**Calculated minimum direct gap and ionisation energy of films that contain oxygen**

Calculated values (HSE06@PBE, GPAW) of the minimum direct gap and ionisation energy are tabulated for 10 films that contain oxygen. Prior to these calculations, all structures had been relaxed with LDA.

| crystal | crystal structure | film | minimum direct gap (eV) | ionisation energy (eV) |
|---|---|---|---|---|
| MgZnO2(11-20) | R-3m | 8.9 Å | 2.953 | 6.188 |
| MgO(001) | rock salt | 8.3 Å | 5.198 | 6.479 |
| HfO2(100) | P4_2/nmc | 3.5 Å | 5.737 | 7.212 |
| GaInO3(0001) | R-3 | 18.6 Å | 3.471 | 7.359 |
| In2O3(0001) | R-3c | 7.2 Å | 3.153 | 7.728 |
| Ta2O5(110) | Cmmm | 7.3 Å | 5.415 | 7.791 |
| Li2NbBiO6(11-20) | R-3 | 5.1 Å | 2.819 | 7.950 |
| Ga2O3(100) | C2/m | 11.8 Å | 4.183 | 8.309 |
| GeO2(101) | rutile | 9.6 Å | 2.930 | 8.865 |
| NbBO4(110) | I4_1/amd | 8.7 Å | 4.862 | 9.076 |

The ionisation energy ranges from 6.188 eV for MgZnO2(11-20) to 9.076 eV for NbBO4(110). No clear relation between the ionisation energy and the minimum direct gap is seen in this table. A clear difference in the minimum direct gap (3.153 eV against 5.415 eV) is found between In2O3(0001) and Ta2O5(110), despite almost equal ionisation energies (7.728 eV against 7.791 eV).